## Table of density and volume per atom for crystals of space group Fm-3m

The table below lists the density and volume per atom I have calculated so far for 7 crystals of space group Fm-3m, using LDA in VASP. I list the mean atomic mass for reference. It comes from the chemical formula, not from the calculations.

| crystal | density (g/cm³) | volume per atom (Å³) | mean atomic mass (u) |
|---|---|---|---|
| LaH3 | 5.77 | 10.21 | 35.48 |
| Ca3Mg | 1.84 | 32.55 | 36.13 |
| SrCa3 | 2.19 | 39.49 | 51.96 |
| K3Ba | 1.71 | 61.94 | 63.66 |
| Rb3Na | 1.81 | 64.14 | 69.85 |
| ZnSn3 | 7.51 | 23.29 | 105.38 |
| Ba3Sr | 3.93 | 52.73 | 124.90 |

I find the largest volume per atom for Rb3Na, at 64.14 Å³, and the smallest volume per atom for LaH3, at 10.21 Å³. As far as I can see, the volume per atom tends to run against the density: where the density is higher, the volume per atom is usually smaller. I note an exception in Ba3Sr compared with Ca3Mg: its density is higher (3.93 g/cm³ versus 1.84 g/cm³), while its volume per atom is larger (52.73 Å³ versus 32.55 Å³). The mean atomic mass explains why Ba3Sr is denser than Ca3Mg even with a larger volume per atom. For Ba3Sr it is 124.90 u, for Ca3Mg only 36.13 u. Density is this mass divided by the volume per atom, so the heavier atoms of Ba3Sr decide the comparison. The density of Ca3Mg, 1.84 g/cm³, is close to that of Rb3Na, 1.81 g/cm³. The volume per atom is not, since I get 32.55 Å³ and 64.14 Å³.